## Table of effective hole mass and band gap across crystals that contain aluminium

The following table gives calculated effective hole mass and band gap for 9 crystals that contain aluminium. The calculations used PBEsol+D3(BJ) and were carried out in GPAW. Before these calculations, all structures had been relaxed with r2SCAN. Unlike the other columns, the mean atomic mass needs no calculation, since the formula alone determines it.

<table>
<tr><th>crystal</th><th>hole mass (mₑ)</th><th>mean atomic mass (u)</th><th>band gap (eV)</th></tr>
<tr><td>Al3In3As5P (Cm)</td><td>0.15</td><td>69.25</td><td>0.65</td></tr>
<tr><td>Al3SbAs2 (I-4m2)</td><td>0.21</td><td>58.76</td><td>1.10</td></tr>
<tr><td>InAlSb2 (P3m1)</td><td>0.07</td><td>96.33</td><td>0.32</td></tr>
<tr><td>Al2In6AsP7 (P3m1)</td><td>0.20</td><td>64.66</td><td>0.88</td></tr>
<tr><td>AlGa2In3P6 (Cm)</td><td>0.19</td><td>58.06</td><td>0.93</td></tr>
<tr><td>AlInAsP (Cm)</td><td>0.22</td><td>61.92</td><td>1.03</td></tr>
<tr><td>Li2AlInTe4 (I-4)</td><td>0.43</td><td>83.26</td><td>1.81</td></tr>
<tr><td>Al3In3AsP5 (Cm)</td><td>0.28</td><td>54.60</td><td>1.42</td></tr>
<tr><td>AlInP2 (Cm)</td><td>0.31</td><td>50.94</td><td>1.51</td></tr>
</table>

The largest band gap in the table belongs to Li2AlInTe4, and the smallest band gap belongs to InAlSb2. Sorting by band gap and by effective hole mass gives broadly similar orders, since crystals with a larger band gap tend to have a larger effective hole mass. Al3SbAs2 and AlInAsP go against this tendency. The band gap of Al3SbAs2 (1.10 eV) is larger than that of AlInAsP (1.03 eV), yet its effective hole mass (0.21 mₑ) is smaller than the effective hole mass of AlInAsP (0.22 mₑ).

Band gaps from PBEsol+D3(BJ) usually come out below the measured ones. Keep in mind that these calculations say nothing about whether every crystal listed can actually be made. Some are known only on paper.